## Computed density and volume per atom for elemental crystals

This table brings together 12 elemental crystals and reports their density and volume per atom, which we compute with LDA in VASP.

| crystal | structure | density (g/cm³) | volume per atom (Å³) |
|---|---|---|---|
| Pd | I4_1/amd | 11.4 | 15.6 |
| K | diamond | 0.7 | 96.0 |
| Si | C2/m | 2.3 | 20.4 |
| Al | hcp | 2.8 | 15.9 |
| Pt | Pm-3m | 19.0 | 17.0 |
| Nb | bcc | 9.0 | 17.1 |
| Zr | bcc | 7.2 | 21.1 |
| Br | I4/mmm | 5.0 | 26.4 |
| Sn | diamond | 5.8 | 34.0 |
| Se | bcc | 6.9 | 19.0 |
| Ge | P-1 | 6.6 | 18.2 |
| Os | P6_3/mmc | 22.9 | 13.8 |

Crystals with a higher density tend to have a smaller volume per atom. Zr and Al run against this trend: Zr has the higher density (7.2 g/cm³ against 2.8 g/cm³), yet its volume per atom is larger, 21.1 Å³ against 15.9 Å³. The higher density of Zr compared with Al comes from heavier atoms: its mean atomic mass is 91.22 u, against 26.98 u. This outweighs its larger volume per atom. A further exception involves Sn and Si. The density of Sn is higher than that of Si (5.8 g/cm³ versus 2.3 g/cm³), but the volume per atom of Sn, at 34.0 Å³, is larger than the 20.4 Å³ of Si. The mean atomic mass explains why Sn is denser than Si although its atoms take up more room: 118.71 u for Sn, against 28.09 u for Si. LDA tends to give slightly smaller volumes than measurement, so its densities are usually slightly too high.